Using mBJ in VASP, the band gaps were calculated for 8 crystals that contain sodium, and the results are tabulated below. The crystal structures had been relaxed beforehand with HSE06. Unlike the other columns, the mean atomic mass comes from the formula alone.

\begin{tabular}{lrrr}
\hline
crystal & structure & mean atomic mass (u) & band gap (eV) \\
\hline
NaLi3C2O6 & P-3m1 & 14 & 7.1 \\
NaLiCO3 & P6\_3/mmc & 15 & 7.2 \\
Na3LiC2O6 & P-6m2 & 16 & 7.5 \\
Na2CO3 & P6\_3/mmc & 18 & 7.6 \\
Na4P3C4N & Pmm2 & 21 & 3.1 \\
Na3PSe4 & I-43m & 52 & 2.1 \\
Na3AsSe4 & I-43m & 57 & 1.6 \\
Na3SbSe4 & I-43m & 63 & 1.9 \\
\hline
\end{tabular}

Of all the entries, Na2CO3 has the largest band gap, at 7.6 eV. The smallest band gap, 1.6 eV, is found for Na3AsSe4. Where the mean atomic mass is higher, the band gap is mostly smaller. For Na2CO3 and NaLi3C2O6 the order is different: Na2CO3 has the higher mean atomic mass (18 u versus 14 u), while its band gap (7.6 eV) is larger than that of NaLi3C2O6 (7.1 eV).